Calculations with PBEsol+D3 in SIESTA gave the volume per atom, effective hole mass, band gap and density shown here. The set covers 11 crystals of two elements.

| crystal | volume per atom (Å³) | hole mass (mₑ) | band gap (eV) | density (g/cm³) |
|---|---|---|---|---|
| CO2 (C2/c) | 7.53 | 1.957 | 6.71 | 3.2 |
| NaBr (rock salt) | 25.36 | 0.928 | 4.31 | 3.4 |
| MgS (P6_3mc) | 22.54 | 0.760 | 3.46 | 2.1 |
| KH (rock salt) | 21.58 | 1.047 | 3.24 | 1.5 |
| ZnS (zinc blende) | 19.14 | 0.363 | 2.43 | 4.2 |
| Lu2S3 (R-3c) | 22.68 | 0.455 | 2.15 | 6.5 |
| CaSe (rock salt) | 24.92 | 0.366 | 2.04 | 4.0 |
| AlAs (wurtzite) | 22.94 | 0.300 | 1.72 | 3.7 |
| CdS (zinc blende) | 24.27 | 0.296 | 1.26 | 4.9 |
| SiC (zinc blende) | 10.42 | 0.497 | 1.23 | 3.2 |
| Li3Sb (Fm-3m) | 16.56 | 0.272 | 0.71 | 3.6 |

Top of the range in effective hole mass: CO2, 1.957 mₑ. Bottom: Li3Sb, 0.272 mₑ. A larger effective hole mass usually goes with a larger band gap in this table. The trend fails for SiC against ZnS. Effective hole mass: 0.497 mₑ and 0.363 mₑ. Band gap: 1.23 eV and 2.43 eV. The band gap of SiC is smaller despite the larger effective hole mass.